The table below lists the mean nearest-neighbour distance and density of 10 crystals of three elements, all calculated with MACE-MPA-0 in MACE.

```
crystal      structure  mean nearest-neighbour distance (Å)  density (g/cm³)
NiReBi    half-Heusler                                 2.62             13.7
Ta3AlCo8          C2/m                                 2.48             11.6
Fe4Co3Pd         Im-3m                                 2.52              8.6
ScNiBi    half-Heusler                                 2.71              8.5
Sr2Mn2O5          Pbam                                 2.09              5.1
GeP2Se4          I-4m2                                 2.57              4.9
Si3Ge3N8          P31c                                 1.77              4.2
Si5GeN8            I-4                                 1.76              3.8
Mg2As2O7          C2/m                                 1.78              3.8
Si3GeO8             C2                                 1.64              2.5
```

No crystal in the table exceeds ScNiBi in mean nearest-neighbour distance (2.71 Å), and none falls below Si3GeO8 (1.64 Å). In most cases, the crystal with the higher density also has the larger mean nearest-neighbour distance. Compare Ta3AlCo8 with ScNiBi. Although Ta3AlCo8 has the higher density of the two (11.6 g/cm³ against 8.5 g/cm³), its mean nearest-neighbour distance of 2.48 Å is smaller than the 2.71 Å of ScNiBi.